### Formation energy and volume per atom in crystals of three elements

For 9 crystals of three elements, formation energy and volume per atom were calculated with PBEsol, using Quantum ESPRESSO 7.5. The table gives the results. Unlike the other columns, the mean atomic mass needs no calculation. The formula fixes it.

| crystal | structure | formation energy (eV/atom) | mean atomic mass (u) | volume per atom (Å³) |
|---|---|---|---|---|
| HfTi3O8 | Cm | −3.2527 | 37.5 | 12.5 |
| Rb2GeF6 | Fm-3m | −2.7890 | 39.7 | 17.3 |
| Co7NiSi8 | R3 | −0.6881 | 43.5 | 10.6 |
| CoRuSi4 | R-3m | −0.4391 | 45.4 | 13.6 |
| SrNbO3 | P4/mbm | −2.9560 | 45.7 | 12.9 |
| ZrNiSi2 | Pmn2_1 | −0.7254 | 51.5 | 14.0 |
| Ta2MnO6 | P4_2/mnm | −2.5989 | 57.0 | 11.6 |
| NiPdGe2 | Pmc2_1 | −0.4283 | 77.6 | 14.4 |
| NbW7C8 | Fm-3m | 0.0867 | 92.2 | 10.3 |

Rb2GeF6 has the largest volume per atom in the table, 17.3 Å³. NbW7C8 has the smallest, 10.3 Å³. In this table, mean atomic mass and volume per atom show no clear relation.